**Band gap and effective electron mass of crystals of space group I-4 that contain selenium**

Below are the band gap and effective electron mass for 13 crystals of space group I-4 that contain selenium. I computed every value with PBEsol in VASP.

```
crystal      band gap (eV)  electron mass (mₑ)
MgAg2GeSe4           0.415                0.07
NaAl2AgSe4           1.641                0.17
MgZnCd2Se4           1.129                0.10
BaLiAgGeSe4          0.605                0.40
CdAg2SiSe4           0.589                0.08
Li2AlGaSe4           2.499                0.26
MgZnSnSe4            1.194                0.16
NaIn2AgSe4           0.568                0.09
AlAg2BSe4            1.248                0.13
NaGa2AgSe4           0.893                0.12
Ga4Ge2SeS            0.491                0.04
GaInCdSe4            1.053                0.11
Na2AlBSe4            2.540                0.22
```

Of all rows, Na2AlBSe4 shows the largest band gap, at 2.540 eV. The smallest band gap belongs to MgAg2GeSe4, at 0.415 eV. On the whole the effective electron mass goes up with the band gap, with some exceptions. I note AlAg2BSe4 as an exception. Against BaLiAgGeSe4, it has the larger band gap (1.248 eV against 0.605 eV), while its effective electron mass is smaller (0.13 mₑ against 0.40 mₑ). I split the table: the 4 crystals that contain aluminium average 1.982 eV in band gap, the remaining ones 0.771 eV.